**The effective hole mass and effective electron mass of crystals that contain lead**

For each of 12 crystals that contain lead, the table gives the effective hole mass and effective electron mass as calculated with PBE in VASP 6.6.1.

```
crystal	hole mass (mₑ)	electron mass (mₑ)
Ba2Zn3PbO6 (C2)	2.04	0.7
Ca2PbO4 (Pbam)	1.89	0.4
PbZrO3 (I4/m)	1.16	0.4
Pb8Te3Se4S (P3m1)	0.93	0.5
ZrHf4Pb5O15 (Cmm2)	0.62	0.3
ZnPb2S3 (I4/mmm)	0.49	0.2
ZnPbSe2 (P3m1)	0.49	0.4
Cs2CdPbBr6 (P4/mmm)	0.36	0.3
RbPbCl3 (cubic perovskite)	0.21	0.3
ZrPbSeO2 (P4/mmm)	0.19	0.1
CsPbI2Cl (P4/mmm)	0.17	0.2
Li2SnPbI6 (P4/m)	0.16	0.1
```

- The largest effective hole mass in the table belongs to Ba2Zn3PbO6, at 2.04 mₑ, and the smallest to Li2SnPbI6, at 0.16 mₑ.
- There is a general tendency for a larger effective hole mass to be accompanied by a larger effective electron mass.
- The tendency does not hold for ZnPb2S3 and RbPbCl3. Here the crystal with the larger effective hole mass, ZnPb2S3 (0.49 mₑ against 0.21 mₑ), has the smaller effective electron mass (0.2 mₑ against 0.3 mₑ).